### Crystals that contain tungsten: calculated transverse speed of sound and formation energy

The transverse speed of sound and formation energy of 17 crystals that contain tungsten are tabulated below. I obtained them from calculations with r2SCAN, carried out in the unnamed code.

```
crystal     structure  transverse speed of sound (km/s)  formation energy (eV/atom)
WMo2C3          P-6m2                              4.93                      -0.221
NbWSi4           Cmmm                              4.75                      -0.373
WMo2Si6          C222                              4.69                      -0.377
Ti3Al2WC2        P3m1                              4.58                      -0.686
TaNbW2Si8         P-1                              4.53                      -0.361
NbAl6W           Cmmm                              4.15                      -0.309
NbAlWC          P-6m2                              3.71                      -0.327
TiWC2            Pmm2                              3.67                      -0.178
WGe2           I4/mmm                              3.59                       0.126
Ta2VWC2          P3m1                              3.22                      -0.522
HfAl2W3C2        P3m1                              3.21                      -0.217
PtIrWMo          Pmm2                              3.17                      -0.319
W2N             P-31m                              2.75                      -0.048
TaW3         P4_2/mmc                              2.45                       0.065
NiW3       Cu3Au type                              2.18                       0.231
TaNbW2         P4/mmm                              2.12                      -0.065
Ta3AgPtW3        Pmmm                              2.10                       0.072
```

The data show an inverse link between transverse speed of sound and formation energy, although some crystals may not follow it. Not every crystal fits. Compared with Ta2VWC2, WMo2C3 has a higher transverse speed of sound (4.93 km/s versus 3.22 km/s) but a higher formation energy (-0.221 eV/atom versus -0.522 eV/atom). WMo2C3 has the highest transverse speed of sound in the table, at 4.93 km/s, and Ta3AgPtW3 the lowest transverse speed of sound, at 2.10 km/s.